### Effective hole mass and effective electron mass of crystals of space group P6_3/mmc that contain oxygen

For 10 crystals of space group P6_3/mmc that contain oxygen, the table gives effective hole mass and effective electron mass. The values come from PBE calculations that I run in VASP.

| crystal | hole mass (mₑ) | electron mass (mₑ) |
|---|---|---|
| YGaO3 | 1.185 | 0.348 |
| SrTiO3 | 1.493 | 0.667 |
| GaBiO3 | 1.314 | 0.312 |
| LuGaO3 | 1.178 | 0.308 |
| ScBiO3 | 1.591 | 0.322 |
| Zn2Al2O5 | 1.140 | 0.292 |
| Zn2In2O5 | 2.465 | 0.133 |
| YAlO3 | 1.220 | 0.396 |
| LiBiO2 | 1.637 | 0.413 |
| Sc2Zn2O5 | 0.861 | 0.331 |

The effective electron mass ranges from 0.133 mₑ for Zn2In2O5 up to 0.667 mₑ for SrTiO3. Sorting by effective hole mass does not bring the effective electron mass into any clear order in this set. Averaged over the crystals that contain zinc, 3 in all, the effective electron mass is 0.252 mₑ. For the rest it is 0.395 mₑ.